**Data set: crystals that contain platinum and their formation energy and volume per atom**

This exercise uses calculated data for 8 crystals that contain platinum. The table gives formation energy and volume per atom, obtained with PBEsol in the unnamed code. Note on the mass column: it comes from the formula alone, not from the calculations.

```
crystal,mean atomic mass (u),formation energy (eV/atom),volume per atom (Å³)
PdPt4 (C2/m),177.3,-0.0185,14.92
VPt3 (Cu3Au type),159.0,-0.4510,14.48
La3Pt3As4 (I-43d),130.2,-1.0335,21.82
YPt2Ge2 (P4/nmm),124.9,-0.9125,18.13
PtRu3 (Pmmm),124.6,0.0465,13.74
LaPt2Si2 (I4/mmm),117.0,-1.0674,17.90
Sc2Pt3Si2 (Pbam),104.5,-1.2485,15.76
Ti2PtMoSi4 (Pm),62.4,-0.5486,14.63
```

Next we compare the formation energy with the volume per atom. Crystals with a higher formation energy mostly have a smaller volume per atom. An exception to the trend: La3Pt3As4 has a higher formation energy than Sc2Pt3Si2 (-1.0335 eV/atom against -1.2485 eV/atom), but a larger volume per atom (21.82 Å³ against 15.76 Å³). Of the crystals in the table, 3 contain silicon. Their average formation energy is -0.9548 eV/atom. For the remaining crystals the average is -0.4738 eV/atom. The formation energy ranges from -1.2485 eV/atom for Sc2Pt3Si2 to 0.0465 eV/atom for PtRu3. So PtRu3 has the highest value, and Sc2Pt3Si2 has the lowest.